Listed below are 6 crystals of space group F-43m together with their elastic constant C11, Fermi velocity and shear modulus. These quantities were computed with PBEsol, and the calculations were run in GPAW 26.7.0.

\begin{tabular}{lrrr}
\hline
crystal & C11 (GPa) & mean Fermi velocity (×10⁵ m/s) & shear modulus (GPa) \\
\hline
TiIrWMo & 438.5 & 3.616 & 122 \\
ZrTiIrMo & 353.5 & 3.627 & 87 \\
LiTiFePt & 197.4 & 2.443 & 54 \\
LiGaInPt & 123.4 & 10.865 & 27 \\
Li2AlAg & 74.5 & 9.987 & 31 \\
CaLiAlAg & 60.0 & 4.687 & 14 \\
\hline
\end{tabular}

The shear modulus and the Fermi velocity vary largely in opposite directions: a higher shear modulus usually coincides with a lower Fermi velocity. TiIrWMo and LiTiFePt do not follow the tendency. The shear modulus is 122 GPa for TiIrWMo and 54 GPa for LiTiFePt, so higher for TiIrWMo, while the Fermi velocity of TiIrWMo (3.616 ×10⁵ m/s) is higher than that of LiTiFePt (2.443 ×10⁵ m/s). On average, the Fermi velocity is 3.229 ×10⁵ m/s for the 3 crystals that contain titanium and 8.513 ×10⁵ m/s for the others.